## Calculated maximum instantaneous d-shell moment and maximum lasting d-shell moment for crystals that contain manganese

I ran PBEsol+DMFT calculations in w2dynamics 1.1.5 on the bands of Quantum ESPRESSO 7.5 on 10 crystals that contain manganese, and the table below collects their maximum instantaneous d-shell moment and maximum lasting d-shell moment. All calculations start from structures relaxed with PBEsol. The calculations assume a paramagnet at 600 K. The mean atomic mass is not a calculated result. It follows directly from the formula.

| crystal | structure | mean atomic mass (u) | max. instantaneous moment of a d shell (μB) | max. lasting moment of a d shell (μB) |
|---|---|---|---|---|
| SrMnSO6 | P312 | 30.1 | 3.165 | 2.963 |
| MnFeB | P4/nbm | 40.5 | 1.993 | 0.720 |
| Mn5CoPt2 | I4/mmm | 90.5 | 2.995 | 2.480 |
| MnIn2AgSe2S2 | Fmm2 | 76.8 | 4.221 | 4.156 |
| Mn4N | Pm-3m | 46.8 | 3.361 | 3.007 |
| Mn2GaAgTe4 | I-42m | 99.7 | 4.323 | 4.267 |
| Mn4Pt5 | I4/mmm | 132.8 | 3.925 | 3.802 |
| MnSe | NiAs type | 67.0 | 4.104 | 4.009 |
| TiMnCo4Si2 | P4/nmm | 49.3 | 3.481 | 3.277 |
| MnGaNi2 | I4/mmm | 60.5 | 3.534 | 3.345 |

Sorted by maximum instantaneous d-shell moment, the crystals stand in exactly the same order as sorted by maximum lasting d-shell moment, without exception. I find the largest maximum instantaneous d-shell moment for Mn2GaAgTe4 (4.323 μB) and the smallest for MnFeB (1.993 μB).